# Calculated defect formation energy and maximum atomic spin moment of point defects in crystals that contain platinum

Here we compare 11 point defects in crystals that contain platinum. For each, the table gives the defect formation energy and maximum atomic spin moment. These were calculated with PBEsol, using VASP.

\begin{tabular}{lrrrr}
\hline
crystal & crystal structure & defect & defect formation energy (eV) & max. spin moment of an atom (μB) \\
\hline
MnPtSb & half-Heusler & Mn vacancy, cell of 23 atoms & 0.751 & 3.71 \\
CdPtF6 & R-3 & F interstitial, cell of 33 atoms & 0.398 & 0.19 \\
Al4CoNiPt2 & Amm2 & Co vacancy, +1.5\% biaxial strain in the (001) plane, cell of 31 atoms & 0.748 & 0.36 \\
Ti2Pt2SiGe & P-4m2 & Pt-on-Ge antisite, −0.75\% biaxial strain in the (001) plane, cell of 48 atoms & 2.513 & 0.22 \\
K2PtF6 & P-3m1 & F interstitial, cell of 28 atoms & 0.742 & 0.39 \\
NiPt & P4/mmm & Pt vacancy, cell of 31 atoms & 1.943 & 0.73 \\
CoPtSi2 & Pmn2\_1 & Co-on-Si antisite (site 1 of 2), cell of 32 atoms & 2.767 & 1.83 \\
NiCuPt & half-Heusler & Ni vacancy, cell of 23 atoms & 0.836 & 0.79 \\
Ba4Ti2PtO10 & Cmce & H interstitial, cell of 35 atoms & 0.665 & 0.52 \\
CoPt & P4/mmm & Co vacancy, cell of 31 atoms & 1.433 & 1.93 \\
Fe6NiPt & P4/mmm & Ni-on-Pt antisite, cell of 32 atoms & 0.432 & 2.70 \\
\hline
\end{tabular}

- The range of the defect formation energy runs from 0.398 eV for the F interstitial in CdPtF6 to 2.767 eV for the Co-on-Si antisite in CoPtSi2.
- Compare the defect formation energy with the maximum atomic spin moment. No clear pattern connects the two in this table.
- The Mn vacancy in MnPtSb and the Co vacancy in Al4CoNiPt2 have nearly the same defect formation energy: 0.751 eV and 0.748 eV. Their maximum atomic spin moment differs clearly: 3.71 μB against 0.36 μB.

The defect energies use the pure elements as the source and sink of atoms. The defects themselves are neutral.